**Results for crystals that contain lead: effective hole mass and minimum direct gap**

Calculations with PBE, run in SIESTA 5.4.2, provide the effective hole mass and minimum direct gap of the 9 crystals that contain lead below. The geometries rest on a prior relaxation with PBEsol, a different method from the one used for the values. The mean atomic mass listed here derives from the formula and needs no calculation.

```
crystal     structure  hole mass (mₑ)  minimum direct gap (eV)  mean atomic mass (u)
Si5Ge6Pb           C2           0.103                     0.61                  65.3
Hg3PbS4           R3m           0.350                     0.53                 117.2
ZrTi2Pb3O9       P4mm           0.509                     2.03                  63.5
HfTiPb2O6        P4mm           0.523                     2.83                  73.7
HfTiPb2O6         R3m           0.606                     2.74                  73.7
BaTi2PbO6          Pm           0.611                     1.99                  53.6
ZrHfPb2O6        I4/m           0.760                     2.30                  78.0
MgZr2PbO6        Pmm2           1.624                     3.28                  51.0
CaZr2PbO6         R3m           1.652                     3.86                  52.6
```

CaZr2PbO6 shows the largest minimum direct gap in the table, at 3.86 eV, while Hg3PbS4 shows the smallest minimum direct gap, at 0.53 eV. The table shows a tendency for the minimum direct gap to be larger when the effective hole mass is larger. Compared with HfTiPb2O6 (P4mm), BaTi2PbO6 has a larger effective hole mass (0.611 mₑ against 0.523 mₑ) and still a minimum direct gap that is smaller (1.99 eV against 2.83 eV). Averaged over the 4 crystals that contain zirconium, the minimum direct gap is 2.87 eV. The remaining crystals average 1.74 eV.

These calculations say nothing about whether every crystal listed here can be made, and some are known only on paper.